# Results for crystals that contain aluminium: band gap and effective hole mass

The table lists the band gap and effective hole mass of 8 crystals that contain aluminium, calculated with PBE+D3(BJ) in GPAW 26.7.0.

| crystal | band gap (eV) | hole mass (mₑ) |
|---|---|---|
| MgAl2C2 (P-3m1) | 1.7 | 0.61 |
| AlGa2As3 (P3m1) | 0.8 | 0.12 |
| Al4Se3S (P-6m2) | 1.1 | 0.47 |
| AlInO3 (P6_3/mmc) | 2.3 | 1.48 |
| Al3Ga3Sb3As2P (P31m) | 0.3 | 0.15 |
| Al2Ga6Te3Se3S2 (Pm) | 0.8 | 0.26 |
| AlPSe4 (I222) | 1.0 | 1.20 |
| Al2Ga5InSe8 (P3m1) | 0.9 | 0.28 |

The band gap and the effective hole mass mostly rise together across the table. The tendency fails for MgAl2C2 and AlPSe4. Although MgAl2C2 has the larger band gap, 1.7 eV against 1.0 eV, its effective hole mass of 0.61 mₑ is smaller than the 1.20 mₑ of AlPSe4. Of all entries, AlInO3 reaches the largest band gap (2.3 eV) and Al3Ga3Sb3As2P the smallest (0.3 eV). Split by whether they contain gallium, the crystals differ in mean band gap: 0.7 eV for those 4, 1.5 eV for the others. Whether every one of these crystals can be made is not settled by such calculations. Some are known only on paper.